### Work function and density of states near the Fermi level computed for a set of films with (11-20) faces

The work function and density of states near the Fermi level given here for 16 films with (11-20) faces are results of PBEsol calculations run in GPAW 26.7.0. Structure relaxation had been done separately with PBE.

| crystal | crystal structure | film | work function (eV) | DOS within 0.2 eV of the Fermi level (states/eV per atom) |
|---|---|---|---|---|
| HfGa(11-20) | WC type | 10.9 Å | 3.341 | 0.811 |
| Be(11-20) | hcp | 3.4 Å | 3.485 | 0.133 |
| HfNbC2(11-20) | R-3m | 9.7 Å | 3.729 | 0.374 |
| TaVC(11-20) | P3m1 | 4.5 Å | 3.780 | 0.927 |
| CoCu(11-20) | WC type | 7.5 Å | 3.949 | 1.116 |
| Al(11-20) | hcp | 21.5 Å | 4.151 | 0.455 |
| Cu(11-20) | hcp | 5.1 Å | 4.170 | 0.340 |
| AlCo(11-20) | R-3m | 8.1 Å | 4.190 | 0.937 |
| ZrTe(11-20) | WC type | 3.8 Å | 4.199 | 1.415 |
| Hg(11-20) | P6/mmm | 14.0 Å | 4.255 | 0.190 |
| MoN(11-20) | WC type | 8.6 Å | 4.471 | 0.642 |
| PdSe(11-20) | NiAs type | 3.9 Å | 4.787 | 1.003 |
| Si2GeC(11-20) | R3m | 5.1 Å | 4.840 | 0.327 |
| Cu2Pt(11-20) | CdI2 type | 4.0 Å | 4.851 | 0.835 |
| Co2PBr(11-20) | P-6m2 | 8.1 Å | 4.908 | 0.786 |
| CoPt(11-20) | R-3m | 5.4 Å | 4.990 | 1.312 |

No clear trend links the work function to the density of states near the Fermi level here. CoPt(11-20) has the largest work function in the set, 4.990 eV, while HfGa(11-20) has the smallest work function, 3.341 eV.